We calculate the surface energy, electron affinity and ionisation energy of 10 films that contain magnesium with PBEsol, using GPAW, and collect the results in the table below.

```
crystal         crystal structure    film  surface energy (J/m²)  electron affinity (eV)  ionisation energy (eV)
MgSiP2(010)                Pna2_1   4.0 Å                   0.72                    4.30                     6.0
MgZn5O6(100)                   C2   9.7 Å                   1.07                    4.69                     6.2
SrMgO2(001)                  Pnma  16.3 Å                   1.20                    2.67                     5.5
CaMg2Sb2(0001)              P-3m1   7.5 Å                   0.59                    2.57                     4.0
Mg2AsI(11-20)                 R3m   4.4 Å                   0.32                    3.37                     5.3
MgGeO3(100)                  Pnma  10.3 Å                   1.47                    4.28                     6.4
KMgAs(11-20)               P6_3mc   8.9 Å                   0.34                    2.04                     2.7
MgZn2S3(11-20)               P3m1   7.7 Å                   0.54                    3.47                     6.1
Na2MgSn(10-10)           P6_3/mmc   4.3 Å                   0.52                    2.57                     2.7
MgO(110)                rock salt   8.9 Å                   2.33                    2.59                     4.7
```

A higher ionisation energy largely goes together with a larger electron affinity, though not for every pair of crystals. SrMgO2(001) departs from this trend: its ionisation energy is higher than that of Mg2AsI(11-20) (5.5 eV against 5.3 eV), yet its electron affinity is smaller (2.67 eV against 3.37 eV). With 4.69 eV, MgZn5O6(100) tops the table in electron affinity, and KMgAs(11-20) comes last with 2.04 eV. The electron affinity separates MgZn5O6(100) (4.69 eV) clearly from MgZn2S3(11-20) (3.47 eV), even though their values of ionisation energy are nearly equal at 6.2 eV and 6.1 eV.